The table below lists the densities of states near the Fermi level of 10 crystals of space group R-3m, calculated with LDA in FLEUR. All structures had first been relaxed with a separate method, PBEsol. Mean atomic masses were taken from the formulas, not from the calculations.

| crystal | DOS within 0.2 eV of the Fermi level (states/eV per atom) | mean atomic mass (u) |
|---|---|---|
| TaMo4 | 0.83 | 112.95 |
| W4Mo | 0.51 | 166.26 |
| ZrCdBi2 | 0.47 | 155.40 |
| La2CdAu4Ge | 0.47 | 156.34 |
| GaInTe2 | 0.43 | 109.94 |
| Ga4As3 | 0.42 | 71.95 |
| SrHg4S5 | 0.33 | 105.03 |
| AlCu | 0.33 | 45.26 |
| Zr2Hf2C3N | 0.17 | 73.68 |
| ZrHf4C5 | 0.15 | 86.52 |

Among these crystals, ZrHf4C5 has the lowest density of states near the Fermi level (0.15 states/eV per atom) and TaMo4 the highest (0.83 states/eV per atom). In most cases a crystal with a higher density of states near the Fermi level than another also has a higher mean atomic mass.

One pair that goes against it is AlCu (density of states near the Fermi level 0.33 states/eV per atom, mean atomic mass 45.26 u) and ZrHf4C5 (density of states near the Fermi level 0.15 states/eV per atom, mean atomic mass 86.52 u). AlCu has the higher density of states near the Fermi level, yet its mean atomic mass is lower. Likewise, TaMo4 has a higher density of states near the Fermi level than La2CdAu4Ge (0.83 states/eV per atom and 0.47 states/eV per atom), while its mean atomic mass is lower (112.95 u and 156.34 u). Mean density of states near the Fermi level: 0.26 states/eV per atom for the 3 crystals that contain zirconium, 0.47 states/eV per atom for all others.